Worked example: effective hole mass and electronic permittivity of crystals of space group P-62m

Here we look at 12 crystals of space group P-62m. Their effective hole mass and electronic permittivity, given in the table, come from calculations with PBEsol carried out in VASP 6.6.1.

| crystal | hole mass (mₑ) | electronic relative permittivity |
|---|---|---|
| Ca2H3NO6 | 3.22 | 3.08 |
| Mg2SnF6 | 2.88 | 2.59 |
| NaO | 2.60 | 2.51 |
| KS | 1.74 | 3.23 |
| Mg4AsBr5 | 1.54 | 3.99 |
| LiO | 1.44 | 2.92 |
| Ba2H3NO6 | 1.27 | 2.98 |
| Ba2SrCl6 | 1.14 | 3.44 |
| BaCl2 | 1.11 | 3.39 |
| NaS | 0.99 | 3.86 |
| Mg6SeS5 | 0.54 | 5.70 |
| Mg6Se5S | 0.43 | 6.50 |

Of all the crystals in the table, Ca2H3NO6 has the largest effective hole mass, 3.22 mₑ, and Mg6Se5S the smallest, 0.43 mₑ. If we order the crystals by electronic permittivity, the effective hole mass mostly decreases along the list, so a higher electronic permittivity tends to come with a smaller effective hole mass. A case that runs against it is Mg4AsBr5, whose electronic permittivity of 3.99 exceeds the 3.39 of BaCl2, while its effective hole mass of 1.54 mₑ is larger than the value for BaCl2, 1.11 mₑ. The 4 crystals that contain sulfur have a mean effective hole mass of 0.93 mₑ, while the others average 1.90 mₑ.